### Crystals that contain scandium compared by formation energy and band gap

Here we compare 10 crystals that contain scandium by their formation energy and band gap. The values are not measured but calculated, with PBE in VASP 6.6.1.

```
crystal,structure,formation energy (eV/atom),band gap (eV)
ScRe5Sn2C2,I4/mmm,0.2824,0.000
La3ScIn2,P-3m1,-0.3361,0.000
ScHfAlGa,Imma,-0.4013,0.000
ScGaInAs3,P3m1,-0.4436,0.182
Lu2ScGa9,P-3m1,-0.4740,0.000
Sc6GaInN8,Fmm2,-1.3279,1.266
ScAlN2,R3m,-1.3894,2.992
Sc6GaN7,Immm,-1.6176,0.281
Sc7InN8,Cmmm,-1.6199,0.262
KMg2ScF8,Cm,-3.4572,5.094
```

There is a tendency for band gap and formation energy to run in opposite directions: a larger band gap generally comes with a lower formation energy. The tendency has exceptions. One is Sc6GaInN8, which has a larger band gap than Sc7InN8 (1.266 eV against 0.262 eV) but a formation energy of −1.3279 eV/atom, higher than the −1.6199 eV/atom of Sc7InN8. With PBE, calculated band gaps usually come out smaller than measured ones.